Maximum atomic spin moment and maximum gap near the Fermi level of point defects in crystals that contain oxygen

I calculated the maximum atomic spin moment and maximum gap near the Fermi level of 12 point defects in crystals that contain oxygen with vdW-DF-C09, using SIESTA, and collected the results in the table below. I took the crystal structures as relaxed with PBE and did not relax them again.

| crystal | crystal structure | defect | max. spin moment of an atom (μB) | max. gap near the Fermi level (eV) |
|---|---|---|---|---|
| GaInO3 | R-3 | Cd-doped, cell of 40 atoms | 0.11 | 0.914 |
| Zr3HfO8 | Amm2 | 6.25% N | 0.61 | 2.790 |
| MgH2SeO5 | C2/c | Mg-on-Se antisite, cell of 36 atoms | 0.92 | 2.131 |
| Ni2SiO4 | spinel | Al-doped, cell of 28 atoms | 1.52 | 0.515 |
| ScGaCu2O4 | P-3m1 | Cu vacancy, cell of 31 atoms | 0.13 | 1.237 |
| Cs3As5O9 | P31m | As vacancy (site 2 of 2), cell of 33 atoms | 0.56 | 2.483 |
| Li2ZrWO6 | R3 | 8.33% N | 0.68 | 1.911 |
| ScFeBi2O6 | R3 | Ni-doped, cell of 40 atoms | 3.98 | 0.480 |
| VAl3O6 | R3 | Ti-doped, cell of 40 atoms | 1.98 | 3.043 |
| Si2GeO6 | C2 | Ga-doped, cell of 36 atoms | 0.17 | 4.058 |
| MgZnO2 | Pmn2_1 | Cu-doped, cell of 32 atoms | 0.57 | 1.155 |
| YTaO4 | P2/c | Y vacancy, cell of 23 atoms | 0.49 | 3.208 |

Across this table, the maximum atomic spin moment shows no clear dependence on the maximum gap near the Fermi level. Of all the crystals here, Ni-doped ScFeBi2O6 has the largest maximum atomic spin moment (3.98 μB) and Cd-doped GaInO3 the smallest maximum atomic spin moment (0.11 μB).